# The gap between filled and empty levels, maximum atomic spin moment and defect formation energy of point defects in crystals that contain nitrogen

None of the values in this table are measured. The gap between filled and empty levels, maximum atomic spin moment and defect formation energy of these 8 point defects in crystals that contain nitrogen come from PBE calculations carried out in VASP 6.6.1.

| crystal | crystal structure | defect | gap between filled and empty levels (eV) | max. spin moment of an atom (μB) | defect formation energy (eV) |
|---|---|---|---|---|---|
| Al3Ga2InN6 | Cm | N vacancy (site 2 of 6), cell of 35 atoms | 0.018 | 0.17 | 4.4 |
| GaAlN2 | Cm | N vacancy (site 5 of 6), cell of 35 atoms | 0.000 | 0.17 | 4.7 |
| Y2InN3 | Immm | Y vacancy, cell of 29 atoms | 0.000 | 0.21 | 8.4 |
| BN | zinc blende | N interstitial, cell of 33 atoms | 0.000 | 0.27 | 11.4 |
| Al3InN4 | P-43m | N interstitial, cell of 33 atoms | 0.700 | 0.28 | 3.9 |
| AlB2N3 | Cmc2_1 | N interstitial, cell of 49 atoms | 0.840 | 0.44 | 4.3 |
| Sc2GaN3 | P3m1 | Ga vacancy (site 1 of 2), cell of 35 atoms | 0.190 | 0.53 | 6.2 |
| Si4GeSnN8 | Pm | Si vacancy (site 1 of 4), cell of 27 atoms | 0.000 | 0.68 | 10.8 |

In most cases, going to a crystal with a higher defect formation energy brings a smaller gap between filled and empty levels. A counterexample is the N interstitial in AlB2N3, which has a higher defect formation energy than the N interstitial in Al3InN4 (4.3 eV against 3.9 eV) and still a gap between filled and empty levels that is larger (0.840 eV against 0.700 eV). The 4 crystals that contain aluminium have a mean gap between filled and empty levels of 0.389 eV. For the others the mean is 0.048 eV. The defect energies assume neutral defects and atoms exchanged with the pure elements.